The table lists volume per atom, lattice parameter b and Young's modulus for 8 crystals of space group I2_12_12_1, calculated with PBE in the unnamed plane-wave code.

| crystal | volume per atom (Å³) | b (Å) | Young's modulus (GPa) |
|---|---|---|---|
| GaInAsN | 19.413 | 5.4229 | 102 |
| Al4AsP3 | 21.496 | 5.5625 | 114 |
| AlGaAsP | 22.182 | 5.6236 | 110 |
| GaInAsP | 24.923 | 5.8566 | 89 |
| GaAgAsCl | 26.339 | 6.4863 | 33 |
| AlGaSbAs | 26.657 | 5.9860 | 84 |
| In4AsP3 | 27.191 | 6.0171 | 76 |
| GaAuAsCl | 27.934 | 6.6252 | 35 |

Lattice parameter b and volume per atom tend to rise together. The trend does not hold for GaAgAsCl and AlGaSbAs. GaAgAsCl has the larger lattice parameter b, 6.4863 Å against 5.9860 Å, but its volume per atom is smaller, 26.339 Å³ against 26.657 Å³. The largest volume per atom belongs to GaAuAsCl, at 27.934 Å³. The smallest volume per atom belongs to GaInAsN, at 19.413 Å³.